### Crystals that contain sulfur: effective electron mass, volume per atom and band gap

The following table gives effective electron mass, volume per atom and band gap for 11 crystals that contain sulfur. These are calculated values, obtained with CP2K at the PBE level. The mean atomic mass is derived from the formula, not from the calculations.

| crystal | structure | electron mass (mₑ) | mean atomic mass (u) | volume per atom (Å³) | band gap (eV) |
|---|---|---|---|---|---|
| Na8SO3 | Pm-3m | 0.3 | 22.00 | 16.8 | 1.728 |
| Na8S3O | Pm-3m | 0.3 | 24.67 | 21.2 | 1.907 |
| Zn7Te2Se2S3 | Imm2 | 0.1 | 69.07 | 23.8 | 0.803 |
| SrHfS3 | cubic perovskite | 0.2 | 72.46 | 24.5 | 0.670 |
| KInS2 | R-3m | 0.2 | 54.51 | 24.7 | 1.788 |
| Zr2Pb3S7 | I4/mmm | 0.3 | 85.71 | 25.6 | 0.415 |
| Zn4Te2SeS | Pmm2 | 0.1 | 78.47 | 25.8 | 0.852 |
| Au2SiS3 | Cc | 0.5 | 86.37 | 26.8 | 1.412 |
| Zn3Pb5SeS7 | P3m1 | 1.0 | 95.97 | 29.3 | 0.716 |
| Li3NbTe2S2 | Cmm2 | 1.3 | 54.13 | 32.0 | 1.751 |
| KLaTeS | R3m | 0.6 | 84.42 | 34.4 | 1.587 |

The data suggest that the band gap is generally smaller for crystals with a higher mean atomic mass. Au2SiS3 and SrHfS3 are an exception: the mean atomic mass of Au2SiS3 is higher (86.37 u against 72.46 u), but its band gap of 1.412 eV is larger than that of SrHfS3 (0.670 eV).

With PBE, calculated band gaps tend to fall below measured values. The calculations do not indicate which of these crystals can be made. Some have so far been described only on paper.